The table lists the volume per atom and density of 12 crystals of space group P6/mmm, calculated with RPBE in VASP 6.6.1. The column of mean atomic mass is derived from the chemical formula alone.

| crystal | mean atomic mass (u) | volume per atom (Å³) | density (g/cm³) |
|---|---|---|---|
| Be | 9.0 | 8.3 | 1.80 |
| TiB2 | 23.2 | 8.7 | 4.41 |
| ScSi2 | 33.7 | 17.4 | 3.21 |
| ZrB2 | 37.6 | 10.4 | 5.98 |
| Ca | 40.1 | 45.0 | 1.48 |
| Mn | 54.9 | 11.0 | 8.29 |
| HfB2 | 66.7 | 10.1 | 10.97 |
| Cd | 112.4 | 25.5 | 7.33 |
| Sb | 121.8 | 28.2 | 7.17 |
| Hf | 178.5 | 22.8 | 12.99 |
| Re | 186.2 | 15.3 | 20.17 |
| Tl | 204.4 | 34.0 | 9.98 |

The highest density in the table is found for Re (20.17 g/cm³), the lowest for Ca (1.48 g/cm³). On the whole, the mean atomic mass is higher where the density is higher, although the tendency is not strict. The tendency does not hold for TiB2 compared with Ca. With density values of 4.41 g/cm³ and 1.48 g/cm³, their mean atomic masses are 23.2 u and 40.1 u, so the mean atomic mass of TiB2 is lower. Ca is less dense than TiB2 although its atoms are heavier. This is because they take up more room, 45.0 Å³ per atom against 8.7 Å³, and density is mean atomic mass divided by volume per atom. The series TiB2 4.41 g/cm³, ZrB2 5.98 g/cm³, HfB2 10.97 g/cm³, in which one element is exchanged down its group, shows the density rising at each step.